The table below covers 16 point defects in crystals that contain calcium and gives the maximum shift of a host atom and gap between filled and empty levels of each. PBEsol calculations in VASP 6.6.1 supply every value.

```
crystal    crystal structure                                                                       defect  max. shift of a host atom (Å)  gap between filled and empty levels (eV)
CaCN2                   R-3m                                            Ca interstitial, cell of 33 atoms                          0.678                                      0.55
Ca3In2As4               Pnnm                            In-on-As antisite (6-fold site), cell of 36 atoms                          0.412                                      0.00
CaCdF4                  R-3m                                          Cd-on-Ca antisite, cell of 24 atoms                          0.004                                      3.86
CaCd2Sb2               P-3m1                                             H interstitial, cell of 31 atoms                          0.415                                      0.00
CaCO3                   R-3c                                                  O vacancy, cell of 29 atoms                          0.331                                      3.16
CaMg2I6                    –                                          Mg vacancy, sheet, cell of 26 atoms                          2.026                                      1.28
CaMgTe2                 P3m1  Mg interstitial, +1.2% biaxial strain in the (0001) plane, cell of 37 atoms                          0.362                                      0.22
Ca6SeSO4               P-3m1                           Ca vacancy (next to 3 O and 3 S), cell of 35 atoms                          0.247                                      0.00
Ca4Te3Se               Pm-3m                                  Ca vacancy (next to 6 Te), cell of 31 atoms                          0.038                                      0.00
CaMg2Bi2               P-3m1                                          Mg-on-Ca antisite, cell of 30 atoms                          0.090                                      0.22
CaF2                  I4/mmm         F vacancy, +1.5% biaxial strain in the (001) plane, cell of 23 atoms                          0.031                                      0.65
Ca6GeSnO2              Fm-3m                                            Sn interstitial, cell of 31 atoms                          1.866                                      0.00
CaIn2O4               spinel                                             O interstitial, cell of 29 atoms                          0.701                                      1.76
Ca2AsCl                 P3m1                                            Cl interstitial, cell of 37 atoms                          0.616                                      0.00
CaCoSi2O6               C2/c                                             H interstitial, cell of 41 atoms                          0.258                                      0.00
Ca2HN                  P-3m1                                                  H vacancy, cell of 35 atoms                          0.044                                      0.20
```

The table's largest maximum shift of a host atom belongs to the Mg vacancy in CaMg2I6 (2.026 Å), its smallest to the Cd-on-Ca antisite in CaCdF4 (0.004 Å). In these data, the maximum shift of a host atom does not follow the gap between filled and empty levels in any clear way.